### Calculated values of elastic constant C11 and elastic constant C13 for crystals that contain indium

The table lists 10 crystals that contain indium together with their elastic constant C11 and elastic constant C13, calculated with MACE-MPA-0+D3(BJ) in MACE 0.3.16. No calculation enters the mean atomic mass, which is given by the formula of each crystal.

| crystal | C11 (GPa) | C13 (GPa) | mean atomic mass (u) |
|---|---|---|---|
| ScInO3 (P3m1) | 224.98 | 48.4 | 41.55 |
| Sc2GaInS6 (P-3m1) | 92.65 | 32.2 | 46.68 |
| Y2ScInN4 (R3m) | 339.98 | 91.2 | 49.20 |
| Y2AlIn2N5 (R-3m) | 290.33 | 87.4 | 50.45 |
| LiInSe2 (P-4m2) | 69.73 | 30.2 | 69.93 |
| AlGaIn3As5 (R3m) | 100.36 | 37.0 | 81.58 |
| In4As2PN (I-4) | 95.41 | 63.5 | 81.76 |
| In4Se3S (R3m) | 70.51 | 10.8 | 91.03 |
| In6SbAs5 (P3m1) | 85.70 | 35.3 | 98.77 |
| GaInSb2 (P3m1) | 77.38 | 27.1 | 107.02 |

With respect to the elastic constant C13, the extremes are Y2ScInN4 at 91.2 GPa and In4Se3S at 10.8 GPa. Crystals with a higher elastic constant C13 tend to have a higher elastic constant C11 as well. Of LiInSe2 and In4Se3S, it is LiInSe2 that has the higher elastic constant C13 (30.2 GPa, against 10.8 GPa for In4Se3S). Its elastic constant C11, however, is lower: 69.73 GPa against 70.51 GPa. The 3 crystals that contain nitrogen have a mean elastic constant C13 of 80.7 GPa. For the remaining crystals the mean is 31.6 GPa.

Whether each of these crystals can be synthesized is not decided by such calculations, and some are known only as computed structures.